## Oxygen vacancies, calculated gap between filled and empty levels, defect formation energy and outward shift of the neighbours

Calculated gap between filled and empty levels, defect formation energy and outward shift of the neighbours of 7 oxygen vacancies (PBEsol, GPAW 26.7.0).

| crystal | crystal structure | defect | gap between filled and empty levels (eV) | defect formation energy (eV) | mean outward shift of neighbours (Å) |
|---|---|---|---|---|---|
| Si3SnO8 | Cmmm | O vacancy (next to 3 Si), cell of 23 atoms | 2.223 | 6.2 | -0.005 |
| GeSn3O8 | Immm | O vacancy (site 1 of 3), cell of 23 atoms | 1.464 | 4.1 | -0.158 |
| NaScO2 | R-3m | O vacancy, cell of 27 atoms | 0.820 | 6.8 | 0.052 |
| MnP2O6 | P-31m | O vacancy, cell of 26 atoms | 1.585 | 5.1 | -0.075 |
| Mg2SiGeO6 | R3 | O vacancy (site 2 of 2), cell of 39 atoms | 2.868 | 5.9 | -0.016 |
| Mg3ZnSiGeO8 | P3m1 | O vacancy (site 3 of 4), cell of 27 atoms | 2.313 | 5.9 | -0.149 |
| Mg3ZnO4 | Pm-3m | O vacancy (next to 6 Mg), cell of 31 atoms | 1.426 | 6.8 | 0.017 |

- A higher defect formation energy tends to go with a larger outward shift of the neighbours, with some exceptions.
- Compared with the O vacancy in MnP2O6, the O vacancy in Mg3ZnSiGeO8 has the higher defect formation energy (5.9 eV against 5.1 eV), yet its outward shift of the neighbours of -0.149 Å is smaller than the -0.075 Å of the O vacancy in MnP2O6.
- For the 3 crystals that contain germanium, the outward shift of the neighbours averages -0.108 Å. The remaining crystals average -0.003 Å.

Only neutral defects are considered, and atoms are exchanged with the pure elements.